### Crystals that contain tin, computed formation energy and minimum optical phonon frequency

Calculated values of formation energy and minimum optical phonon frequency for 11 crystals that contain tin follow. Method: SevenNet-0. Program: SevenNet.

```
crystal,structure,formation energy (eV/atom),min. optical phonon at Γ (cm⁻¹)
Si5Ge3SnC3,Cm,0.20,57
Ge5SnN8,F-43m,0.04,134
Co3NiSiSn,P3m1,-0.20,105
SiGeSnS6,P2,-0.22,-69
Zr3Sn,Pm-3n,-0.36,57
MoSnS4,Imma,-0.51,-61
SrMg2Sn2S5,I4/mmm,-1.09,-78
CdSnO3,Cm,-1.36,41
SiSn2CO8,P3m1,-1.50,-164
HfSn3O6,P4/mmm,-1.89,-177
ZrHf2SnO8,P-42m,-2.99,-27
```

Si5Ge3SnC3 has the highest formation energy in the table (0.20 eV/atom), and ZrHf2SnO8 has the lowest formation energy (−2.99 eV/atom). A higher minimum optical phonon frequency mostly goes with a higher formation energy in this table. Compare CdSnO3 and SiGeSnS6: minimum optical phonon frequency 41 cm⁻¹ against −69 cm⁻¹, formation energy −1.36 eV/atom against −0.22 eV/atom. Despite the higher minimum optical phonon frequency, CdSnO3 has the lower formation energy. The mean formation energy is −1.94 eV/atom among the 4 crystals that contain oxygen and −0.31 eV/atom among the others. Negative entries in the phonon table denote imaginary frequencies. A structure with such a mode is not stable in this form.